For 13 crystals of two elements the table gives density and mean nearest-neighbour distance, each value calculated at the vdW-DF-cx level with VASP.

| crystal | structure | density (g/cm³) | mean nearest-neighbour distance (Å) |
|---|---|---|---|
| LaIn3 | Cu3Au type | 7.6 | 3.3356 |
| SnSb | CsCl type | 7.5 | 3.2621 |
| HfSe2 | CdI2 type | 7.7 | 2.6648 |
| In2Co | I4/mcm | 8.8 | 2.6627 |
| CuMo | P4/mmm | 9.8 | 2.5615 |
| NiCu | R-3m | 9.3 | 2.4798 |
| MnCo | Cmmm | 8.8 | 2.4041 |
| TaN | WC type | 15.1 | 2.2232 |
| HfN | wurtzite | 11.0 | 2.1068 |
| TaN | P-62m | 14.3 | 2.0829 |
| ThB12 | Fm-3m | 5.5 | 1.8262 |
| SiO2 | CdI2 type | 3.4 | 1.8025 |
| BN | P6_3/mmc | 2.3 | 1.4508 |

If you run down the column, TaN (WC type) has the highest density at 15.1 g/cm³, and BN has the lowest at 2.3 g/cm³. If you try to line up the densities against the mean nearest-neighbour distances, no clear pattern comes out for these crystals.